The following table holds 9 films with (100) faces together with their maximum atomic spin moment and work function, all calculated by me with optB88-vdW in SIESTA. The geometries come from a prior relaxation with PBEsol.

| crystal | crystal structure | film | max. spin moment of an atom (μB) | work function (eV) |
|---|---|---|---|---|
| Ti2V2CN(100) | C2/m | 6.8 Å | 1.019 | 3.05 |
| LaYFe2Si2(100) | – | 8 Å, Y at the surface | 1.416 | 3.07 |
| CoNiCu(100) | Imm2 | 6.2 Å | 1.808 | 4.32 |
| CoPd(100) | Pmmn | 7.9 Å | 2.033 | 4.49 |
| ZrFe2Si2(100) | I4/mmm | 5.7 Å | 1.405 | 4.50 |
| CoPdGe(100) | P4/nmm | 7.1 Å | 0.979 | 4.66 |
| CoRuSi2(100) | P2_1 | 4.6 Å | 0.000 | 4.67 |
| Co4NiPt2(100) | C2/m | 8.5 Å | 1.914 | 4.91 |
| TiCrO4(100) | Cmmm | 12.7 Å | 1.978 | 6.44 |

In this table I find no clear relation between the maximum atomic spin moment and the work function.